This memo reports band gap, surface energy and electron affinity for 7 films that contain magnesium. All values come from PBEsol calculations in Quantum ESPRESSO 7.5.

| crystal | crystal structure | film | band gap (eV) | surface energy (J/m²) | electron affinity (eV) |
|---|---|---|---|---|---|
| MgHg4S5(100) | I-4m2 | 8.3 Å | 0.9 | 0.298 | 4.764 |
| MgZnCdO3(100) | Imm2 | 10.0 Å | 0.9 | 1.064 | 4.627 |
| MgZn2Cd2Te5(010) | Imm2 | 6.7 Å | 1.5 | 0.331 | 3.687 |
| Mg2ZnHgSe4(010) | Cm | 6.3 Å | 2.0 | 0.367 | 3.913 |
| Mg2Zn2Te3S(010) | Cm | 10.6 Å | 2.0 | 0.299 | 3.474 |
| Mg4ZnO5(110) | I4/m | 18.9 Å | 2.6 | 1.691 | 2.249 |
| MgZn2S3(11-20) | R3m | 5.8 Å | 2.9 | 0.541 | 3.303 |

MgHg4S5(100) has the largest electron affinity in the table, at 4.764 eV, and Mg4ZnO5(110) the smallest, at 2.249 eV. The electron affinity and the band gap mostly move in opposite directions across the table. One exception is Mg2ZnHgSe4(010) compared with MgZn2Cd2Te5(010). Its electron affinity is larger (3.913 eV against 3.687 eV), while its band gap is larger (2.0 eV against 1.5 eV).